Calculated minimum direct gap, effective hole mass and effective electron mass across crystals that contain tellurium

For 7 crystals that contain tellurium, the minimum direct gap, effective hole mass and effective electron mass listed here were calculated with PBE, using FLEUR. Structural relaxation preceded these calculations and was done with rev-vdW-DF2. Mean atomic masses are taken from the formula rather than from the calculations.

```
crystal	minimum direct gap (eV)	mean atomic mass (u)	hole mass (mₑ)	electron mass (mₑ)
Sc4GeTe7 (P-3m1)	1.00	95.47	0.4	0.6
Sc2Ge2Te5 (P-3m1)	0.77	97.02	0.7	0.5
MoTeSe (P6_3mc)	1.24	100.84	1.2	0.5
Ge2As2Te5 (P-3m1)	0.39	103.68	0.1	0.1
WMoTe2Se2 (P-6m2)	0.44	115.49	0.6	0.7
GeBi3SbTe7 (P3m1)	0.34	142.88	0.1	0.1
WTe2 (P6_3/mmc)	1.00	146.35	0.5	0.4
```

As a rule, the minimum direct gap tends to be larger where the effective hole mass is larger. One exception is WMoTe2Se2: its effective hole mass is larger than that of Sc4GeTe7 (0.6 mₑ against 0.4 mₑ), yet its minimum direct gap, 0.44 eV, is smaller than that of Sc4GeTe7, 1.00 eV.